The work function and density of states near the Fermi level of films with (001) faces

None of the values in this table are measured. The work function and density of states near the Fermi level of these 9 films with (001) faces come from RPBE calculations carried out in SIESTA 5.4.2. The crystal structures were relaxed beforehand with a different method, PBEsol.

| crystal | crystal structure | film | work function (eV) | DOS within 0.2 eV of the Fermi level (states/eV per atom) |
|---|---|---|---|---|
| RuO2(001) | Pa-3 | 9.6 Å | 4.77 | 0.465 |
| CoNi2Si6(001) | Immm | 22.6 Å | 4.61 | 0.165 |
| CoIr(001) | C2/m | 12.9 Å | 4.41 | 1.446 |
| Al4Ni3(001) | C2/m | 6.2 Å | 4.11 | 0.642 |
| NiGe(001) | Pnma | 11.5 Å | 4.06 | 0.464 |
| NiSi(001) | Pnma | 5.5 Å | 4.02 | 0.582 |
| TiSi(001) | Pnma | 5.0 Å | 3.96 | 1.207 |
| PtBi2(001) | Pa-3 | 13.4 Å | 3.66 | 0.397 |
| Ta6Mo(001) | C2/m | 21.7 Å | 3.15 | 1.067 |

If we sort the table by work function, RuO2(001) comes out on top with 4.77 eV and Ta6Mo(001) at the bottom with 3.15 eV. Sorting the table by density of states near the Fermi level does not put the work function in any recognisable order.